We calculate the mean nearest-neighbour distance, lattice parameter b and lattice parameter c of 6 crystals of space group C222 that contain lead with PBEsol in the unnamed plane-wave code and collect the values in the table below.

| crystal | mean nearest-neighbour distance (Å) | b (Å) | c (Å) |
|---|---|---|---|
| Na4Au3PdPb4 | 2.9164 | 10.476 | 5.607 |
| Na4AuPd3Pb4 | 2.8787 | 10.327 | 5.637 |
| Cd4AuPd3Pb4 | 2.8389 | 9.646 | 5.648 |
| K4AuPd3Pb4 | 2.9235 | 11.604 | 5.686 |
| Li4AuPd3Pb4 | 2.7898 | 9.544 | 5.609 |
| TiPb2O6 | 1.9088 | 10.412 | 6.606 |

- Crystals with a larger lattice parameter b mostly have a larger mean nearest-neighbour distance as well.
- Compare TiPb2O6 with Cd4AuPd3Pb4: TiPb2O6 has the larger lattice parameter b (10.412 Å versus 9.646 Å) but the smaller mean nearest-neighbour distance (1.9088 Å versus 2.8389 Å).
- K4AuPd3Pb4 has the largest mean nearest-neighbour distance in the table, 2.9235 Å, and TiPb2O6 the smallest, 1.9088 Å.